This table holds calculated values of the surface energy and minimum direct gap for 8 films with (10-10) faces that contain nitrogen. All calculations used PBEsol and were run in Quantum ESPRESSO 7.5.

| crystal | crystal structure | film | surface energy (J/m²) | minimum direct gap (eV) |
|---|---|---|---|---|
| Sc2AlN3(10-10) | P-3m1 | 5.3 Å | 2.74 | 1.733 |
| AlN(10-10) | wurtzite | 16.2 Å | 2.31 | 2.887 |
| ScAl2Ga3N6(10-10) | P31m | 9.7 Å | 2.07 | 2.295 |
| GaN(10-10) | wurtzite | 13.8 Å | 1.78 | 1.642 |
| Sc2AlGa3N6(10-10) | P31m | 9.9 Å | 1.55 | 2.013 |
| Ca2HN(10-10) | P-3m1 | 15.0 Å | 0.87 | 0.716 |
| Li3N(10-10) | P6/mmm | 12.5 Å | 0.57 | 1.151 |
| Al2Ga3SbAs3N3(10-10) | P31m | 15.4 Å | -0.54 | 0.589 |

- The minimum direct gap and the surface energy broadly follow each other in this table: where one is larger, the other is mostly higher.
- Compare ScAl2Ga3N6(10-10) and Sc2AlN3(10-10): ScAl2Ga3N6(10-10) has a larger minimum direct gap, 2.295 eV against 1.733 eV, and still its surface energy of 2.07 J/m² is lower than the 2.74 J/m² of Sc2AlN3(10-10).
- The minimum direct gap ranges from 0.589 eV for Al2Ga3SbAs3N3(10-10) to 2.887 eV for AlN(10-10).